Below are calculated values for 8 crystals that contain magnesium. The table gives the band gap, density and maximum zone-centre phonon frequency without LO shift, computed with PBEsol in VASP.

| crystal | structure | band gap (eV) | density (g/cm³) | max. phonon at Γ, no LO shift (cm⁻¹) |
|---|---|---|---|---|
| MgWN2 | P6_3/mmc | 1.049 | 10.17 | 792.9 |
| LaMg2TaO6 | R-3 | 4.290 | 6.04 | 763.4 |
| Mg3CdI2N2 | Cmm2 | 0.967 | 4.40 | 570.7 |
| MgAlIr2 | Heusler | 0.000 | 13.06 | 367.9 |
| MgTe | NiAs type | 0.821 | 4.89 | 306.1 |
| MgAl | Fd-3m | 0.000 | 2.24 | 268.0 |
| Mg3BiSb | P3m1 | 0.000 | 5.03 | 240.4 |
| MgSn3 | Cu3Au type | 0.000 | 6.33 | 151.4 |

As a tendency, the maximum zone-centre phonon frequency without LO shift is higher in crystals whose band gap is larger. Compare LaMg2TaO6 with MgWN2. The band gap is 4.290 eV for LaMg2TaO6 and 1.049 eV for MgWN2. The maximum zone-centre phonon frequency without LO shift is 763.4 cm⁻¹ for LaMg2TaO6 and 792.9 cm⁻¹ for MgWN2, so it is lower for the crystal with the larger band gap. The maximum zone-centre phonon frequency without LO shift ranges from 151.4 cm⁻¹ for MgSn3 to 792.9 cm⁻¹ for MgWN2. Band gaps from PBEsol are usually smaller than measured ones.